Crystals of space group R-3m that contain nitrogen, elastic constant C33 and Young's modulus

Calculated with SevenNet-l3i5 in SevenNet 0.13.0, the elastic constant C33 and Young's modulus of 9 crystals of space group R-3m that contain nitrogen are listed here.

```
crystal,C33 (GPa),Young's modulus (GPa)
Zr3Hf2CN4,389,331.8
Hf2Cr3CN4,428,265.6
Hf3Ge3N8,341,260.7
Ge3Sn3N8,356,259.1
Y2ScInN4,309,242.1
Y4AlN5,313,197.9
Hf5SiN8,302,180.6
ZrMoN2,284,178.3
Mg2InN,78,66.9
```

Young's modulus ranges from 66.9 GPa for Mg2InN to 331.8 GPa for Zr3Hf2CN4. As a rule, though not in every case, the crystals with a higher elastic constant C33 also have a higher Young's modulus. Hf2Cr3CN4 and Zr3Hf2CN4 go against this tendency. The elastic constant C33 of Hf2Cr3CN4 is 428 GPa and that of Zr3Hf2CN4 is 389 GPa, but the Young's modulus of Hf2Cr3CN4, 265.6 GPa, is lower than that of Zr3Hf2CN4, 331.8 GPa. The 4 crystals that contain hafnium have a mean Young's modulus of 259.7 GPa, the others one of 188.9 GPa.